### Films with (110) faces: electron affinity and band gap

The table lists electron affinity and band gap for 8 films with (110) faces, calculated with HSE06 in the unnamed plane-wave code.

| crystal | crystal structure | film | electron affinity (eV) | band gap (eV) |
|---|---|---|---|---|
| Cs4TlCl5(110) | I4 | 22.7 Å | 0.7 | 5.0 |
| MgVO3(110) | Cmcm | 14.0 Å | 2.2 | 3.5 |
| ZnBeTe2(110) | I-42d | 4.1 Å | 2.6 | 3.5 |
| GaAlSb2(110) | I-42d | 4.3 Å | 3.6 | 1.8 |
| AuSbTe(110) | C2/c | 8.4 Å | 4.2 | 1.0 |
| HfO2(110) | Pca2_1 | 7.2 Å | 1.5 | 5.2 |
| SnO2(110) | Pbcn | 11.0 Å | 5.4 | 2.9 |
| Cu2SiS3(110) | Cmc2_1 | 5.4 Å | 4.0 | 2.1 |

The band gap is largest for HfO2(110) (5.2 eV) and smallest for AuSbTe(110) (1.0 eV). A larger electron affinity generally goes with a smaller band gap here, though not in every case. The tendency fails for SnO2(110) compared with GaAlSb2(110). Its electron affinity is larger (5.4 eV against 3.6 eV), but its band gap is larger (2.9 eV against 1.8 eV).